The table below lists the calculated lattice parameter c and mean nearest-neighbour distance of 11 crystals of space group R-3c, obtained with AM05 in VASP. The mean atomic mass is included for reference. It follows from the formula and is not an outcome of the calculations.

| crystal | c (Å) | mean nearest-neighbour distance (Å) | mean atomic mass (u) |
|---|---|---|---|
| Al2O3 | 13.0223 | 1.8626 | 20.4 |
| AlCl3 | 15.9340 | 2.3404 | 33.3 |
| LiBiO3 | 14.3175 | 1.9631 | 52.8 |
| LiNbO3 | 13.7810 | 1.9845 | 29.6 |
| InBO3 | 15.5139 | 1.5411 | 34.7 |
| LaGaO3 | 13.2905 | 2.0607 | 51.3 |
| Zr3C | 15.8589 | 2.2841 | 71.4 |
| YAlO3 | 12.6115 | 1.9569 | 32.8 |
| AlF3 | 12.5374 | 1.8104 | 21.0 |
| LiTaO3 | 13.6877 | 1.9836 | 47.2 |
| Zr3N | 15.5573 | 2.2441 | 71.9 |

There is a general trend for the lattice parameter c to be larger where the mean nearest-neighbour distance is larger. LaGaO3 does not fit this tendency: its mean nearest-neighbour distance is larger than that of InBO3 (2.0607 Å against 1.5411 Å), yet its lattice parameter c is smaller (13.2905 Å against 15.5139 Å).